**Films with (100) faces compared by density of states near the Fermi level and work function**

For 8 films with (100) faces, the table gives the density of states near the Fermi level and work function as calculated with PBE in GPAW. We use crystal structures that were previously relaxed with LDA.

```
crystal       crystal structure    film  DOS within 0.2 eV of the Fermi level (states/eV per atom)  work function (eV)
W3Mo2(100)                 C2/m  12.8 Å                                                       0.73               4.321
YAg2(100)                I4/mmm   7.3 Å                                                       0.67               3.385
NiGe(100)                  Pnma   7.9 Å                                                       0.53               4.629
Ag2PdSn(100)               Pmmn   9.2 Å                                                       0.37               4.604
TiIrO4(100)                Cmmm  12.7 Å                                                       0.44               5.792
TiAl3(100)               I4/mmm   7.6 Å                                                       0.72               4.355
ZrVSi2(100)              Pmn2_1   5.5 Å                                                       0.83               3.901
YB4(100)                 P4/mbm  10.5 Å                                                       0.23               3.777
```

Of all crystals listed, ZrVSi2(100) shows the highest density of states near the Fermi level, at 0.83 states/eV per atom, while YB4(100) shows the lowest, at 0.23 states/eV per atom. We find no clear connection between the work function and the density of states near the Fermi level of these crystals.